We calculated the minimum direct gaps of 9 crystals of two elements using rSCAN as implemented in VASP, and the results are collected in the following table. The geometries were taken from earlier relaxations performed with r2SCAN+D3(BJ). The column of mean atomic masses is derived from the formulas and is not a result of the calculations.

| crystal | structure | mean atomic mass (u) | minimum direct gap (eV) |
|---|---|---|---|
| ZrO2 | R-3m | 41.07 | 4.56 |
| HSe | P4_12_12 | 39.99 | 2.97 |
| TeCl4 | I4_1/amd | 53.88 | 3.27 |
| SnS2 | P6_3mc | 60.94 | 1.88 |
| HO | P4_12_12 | 8.50 | 5.07 |
| ZrSe2 | R-3m | 83.06 | 1.37 |
| Te2C | Pbcn | 89.07 | 1.02 |
| ZrS2 | R-3m | 51.78 | 1.81 |
| HgBr | I4/mmm | 140.25 | 2.85 |

Across the table, the mean atomic mass generally runs opposite to the minimum direct gap: where the minimum direct gap is larger, the mean atomic mass is usually lower. Not all pairs follow the trend. For HgBr, the minimum direct gap is larger than for ZrSe2 (2.85 eV against 1.37 eV), while the mean atomic mass of HgBr (140.25 u) is higher than that of ZrSe2 (83.06 u). The minimum direct gap ranges from 1.02 eV for Te2C to 5.07 eV for HO.